Calculated band gap and effective hole mass of crystals of space group P3m1

This table reports calculated band gap and effective hole mass for 10 crystals of space group P3m1. All values come from PW91 calculations performed in FLEUR MaX-R8.1. Structural relaxation was carried out beforehand with a different method, PBEsol.

| crystal | band gap (eV) | hole mass (mₑ) |
|---|---|---|
| LaLuO3 | 4.1 | 1.266 |
| AlBN2 | 4.2 | 0.839 |
| HgPbS2 | 0.7 | 0.662 |
| ZnPbTeSe | 0.6 | 0.463 |
| MgZnCd2S4 | 1.6 | 0.457 |
| MgZnPbS3 | 0.7 | 0.401 |
| InBN2 | 0.8 | 0.391 |
| Al2InSbP2 | 0.5 | 0.224 |
| ZnHgS2 | 0.5 | 0.201 |
| InAlSb2 | 0.4 | 0.086 |

Crystals with a larger effective hole mass tend to have a larger band gap as well, although the trend is not without exceptions. An exception is ZnPbTeSe. Its effective hole mass (0.463 mₑ) is larger than that of InBN2 (0.391 mₑ), yet its band gap, 0.6 eV, is smaller than the 0.8 eV of InBN2. Among the crystals in the table, LaLuO3 has the largest effective hole mass, at 1.266 mₑ, and InAlSb2 has the smallest effective hole mass, at 0.086 mₑ. As is usual for PW91, the calculated band gaps are expected to be smaller than measured ones.